The electron affinity and band gap of films that contain chlorine

For 8 films that contain chlorine, the electron affinity and band gap given below were calculated with r2SCAN+rVV10 using VASP. A relaxation with PBEsol preceded these calculations and supplied the crystal structures.

```json
[
  {"crystal": "AgCl(110)", "crystal structure": "rock salt", "film": "21.2 Å", "electron affinity (eV)": 4.282, "band gap (eV)": 1.34},
  {"crystal": "Ca2SbCl(11-20)", "crystal structure": "P3m1", "film": "11.4 Å", "electron affinity (eV)": 2.619, "band gap (eV)": 1.51},
  {"crystal": "CsCl(110)", "crystal structure": "rock salt", "film": "12.2 Å", "electron affinity (eV)": 0.886, "band gap (eV)": 4.90},
  {"crystal": "KAgCl2(001)", "crystal structure": "–", "film": "11 Å, K at the surface", "electron affinity (eV)": 1.063, "band gap (eV)": 2.07},
  {"crystal": "LiAgCl2(001)", "crystal structure": "–", "film": "11 Å, Li at the surface", "electron affinity (eV)": 2.932, "band gap (eV)": 2.57},
  {"crystal": "Mg2PCl(11-20)", "crystal structure": "P-6m2", "film": "11.2 Å", "electron affinity (eV)": 3.131, "band gap (eV)": 1.99},
  {"crystal": "NaAgCl2(001)", "crystal structure": "–", "film": "11 Å, Na at the surface", "electron affinity (eV)": 2.522, "band gap (eV)": 2.30},
  {"crystal": "In4N3Cl3(010)", "crystal structure": "Cm", "film": "7.6 Å", "electron affinity (eV)": 5.206, "band gap (eV)": 0.45}
]
```

A larger electron affinity tends to go with a smaller band gap, although not in every case. One departure from the trend concerns LiAgCl2(001) and KAgCl2(001). The electron affinity is 2.932 eV for LiAgCl2(001) and 1.063 eV for KAgCl2(001), while the band gap is 2.57 eV and 2.07 eV respectively, so the band gap of LiAgCl2(001) is larger. In4N3Cl3(010) shows the largest electron affinity in the table (5.206 eV), while CsCl(110) shows the smallest electron affinity (0.886 eV).